Using LAMMPS at the EAM level, we obtained the Poisson's ratio, Young's modulus and volume per atom of 15 crystals of space group P-3m1 that contain cobalt, as listed below. Mean atomic masses were taken from the formulas and are not results of the calculations.

| crystal | mean atomic mass (u) | Poisson's ratio | Young's modulus (GPa) | volume per atom (Å³) |
|---|---|---|---|---|
| AlFe2Co3 | 52.58 | 0.3223 | 174.1 | 11.86 |
| Fe3Co2Ni | 57.35 | 0.3417 | 158.9 | 11.42 |
| FeCoNi2 | 58.04 | 0.3261 | 170.0 | 11.10 |
| FeCo3 | 58.16 | 0.3582 | 140.6 | 11.21 |
| CoNi2 | 58.77 | 0.3110 | 203.3 | 10.98 |
| Co2NiCu3 | 61.20 | 0.3165 | 160.5 | 11.44 |
| CoCu | 61.24 | 0.3232 | 152.5 | 11.52 |
| CoCu5 | 62.78 | 0.3304 | 138.1 | 11.71 |
| Fe3Co2Pd | 65.30 | 0.3481 | 168.3 | 11.95 |
| Co2Ni9Pt | 70.10 | 0.3217 | 204.8 | 11.07 |
| CoCuPd | 76.30 | 0.3606 | 128.9 | 12.84 |
| Co3Pd2 | 77.93 | 0.3555 | 160.8 | 12.81 |
| Fe3Co2Pt | 80.08 | 0.3427 | 215.8 | 11.47 |
| CoAg | 83.40 | 0.3498 | 127.2 | 14.27 |
| Co3Pt2 | 113.39 | 0.3687 | 171.3 | 12.90 |

With few exceptions, the Poisson's ratio is higher where the volume per atom is larger. Exceptions do occur. AlFe2Co3 has a larger volume per atom than FeCo3 (11.86 Å³ against 11.21 Å³), yet its Poisson's ratio is lower (0.3223 against 0.3582).